Given below: basal-plane Drude plasma energy and density of states near the Fermi level of 15 crystals of space group R-3m. All values were calculated with PBEsol, using VASP 6.6.1.

| crystal | basal-plane Drude plasma energy (eV) | DOS within 0.2 eV of the Fermi level (states/eV per atom) |
|---|---|---|
| Ru | 8.51 | 0.852 |
| Mg2Ni3P | 3.65 | 0.510 |
| Ta2Re3 | 6.31 | 0.631 |
| Pd | 6.58 | 2.244 |
| Al2NiAg | 6.35 | 0.373 |
| Pt | 7.83 | 1.837 |
| ReB2 | 6.37 | 0.276 |
| Ag | 8.95 | 0.274 |
| Hf2Al3Ni | 3.35 | 0.885 |
| CoNi2Cu | 6.68 | 1.075 |
| Cu3Pt | 7.77 | 0.337 |
| Hf2Al3Ir | 3.71 | 0.617 |
| TiVC2 | 4.66 | 0.403 |
| MgIn | 8.96 | 0.382 |
| TaSiC2 | 5.54 | 0.259 |

There is no clear relation between the density of states near the Fermi level and the basal-plane Drude plasma energy of these crystals. Mean basal-plane Drude plasma energy: 4.47 eV for the 3 crystals that contain aluminium, 6.82 eV for the rest. Of all entries, MgIn has the highest basal-plane Drude plasma energy and Hf2Al3Ni the lowest: 8.96 eV and 3.35 eV.